### Crystals of the Cu3Au type: net spin moment per atom and lattice parameter a

For 13 crystals of the Cu3Au type, the net spin moment per atom and lattice parameter a listed here were obtained from calculations with PBE, carried out in GPAW. Unlike the other columns, the mean atomic mass requires no calculation, being fixed by the formula.

| crystal | mean atomic mass (u) | net moment per atom (μB) | a (Å) |
|---|---|---|---|
| Co3W | 90 | 0.19 | 3.5984 |
| ZnNi3 | 60 | 0.31 | 3.5776 |
| VPd3 | 93 | 0.32 | 3.8975 |
| VPt3 | 159 | 0.33 | 3.9209 |
| CoCu3 | 62 | 0.33 | 3.6148 |
| TiAg3 | 93 | 0.54 | 4.1618 |
| FeCu3 | 62 | 0.66 | 3.6587 |
| FeIr3 | 158 | 0.78 | 3.8228 |
| FeNi3 | 58 | 1.20 | 3.5457 |
| Mn3Sb | 72 | 1.51 | 3.8105 |
| Fe3Pt | 91 | 2.14 | 3.7455 |
| Fe3Pd | 68 | 2.14 | 3.7386 |
| Fe3Co | 57 | 2.32 | 3.6108 |

At the upper end of the range in lattice parameter a stands TiAg3, with 4.1618 Å. At the lower end stands FeNi3, with 3.5457 Å. As a rule, the lattice parameter a and the mean atomic mass rise together in this table, although individual crystals may depart from this. The tendency does not hold for FeCu3 and Co3W. With a lattice parameter a of 3.6587 Å, FeCu3 lies above Co3W at 3.5984 Å, yet the mean atomic mass of FeCu3 is lower, with 62 u against 90 u.